**Calculated maximum gap near the Fermi level and maximum atomic spin moment of point defects in crystals that contain gallium**

For this part of the work we calculated the maximum gap near the Fermi level and maximum atomic spin moment of 11 point defects in crystals that contain gallium, using PBE+D3 as implemented in CP2K 2026.2, and the results are collected in the table below. The geometries entering these calculations come from an earlier relaxation with PBEsol.

\begin{tabular}{lrrrr}
\hline
crystal & crystal structure & defect & max. gap near the Fermi level (eV) & max. spin moment of an atom (μB) \\
\hline
AlGaIn2N4 & I-4 & In vacancy (site 1 of 2), +1.5\% biaxial strain in the (001) plane, cell of 31 atoms & 0.25 & 0.268 \\
GaInN2 & Cm & N interstitial, cell of 37 atoms & 0.40 & 0.454 \\
GaInO3 & Cm & In vacancy (4-fold site), cell of 29 atoms & 0.86 & 0.889 \\
AlGaIn2O6 & R3 & Pb-doped, cell of 40 atoms & 1.04 & 0.342 \\
Al2GaInO6 & Cm & P-doped, cell of 30 atoms & 1.18 & 0.647 \\
Al5GaP6 & P3m1 & Al vacancy (site 3 of 5), cell of 35 atoms & 1.19 & 0.546 \\
InGaZnO4 & R3m & Zn vacancy, cell of 27 atoms & 1.35 & 0.500 \\
GaAl3N4 & P-43m & 25\% C & 1.75 & 0.560 \\
GaAlN2 & C222 & Al vacancy, −1.5\% biaxial strain in the (110) plane, cell of 31 atoms & 1.98 & 0.690 \\
AlGa2InO6 & R3 & Hg-doped, cell of 40 atoms & 2.01 & 0.138 \\
Ga2O3 & R-3c & Ga vacancy, cell of 39 atoms & 2.43 & 0.511 \\
\hline
\end{tabular}

The maximum gap near the Fermi level and the maximum atomic spin moment do not appear to be connected in any clear way for these crystals.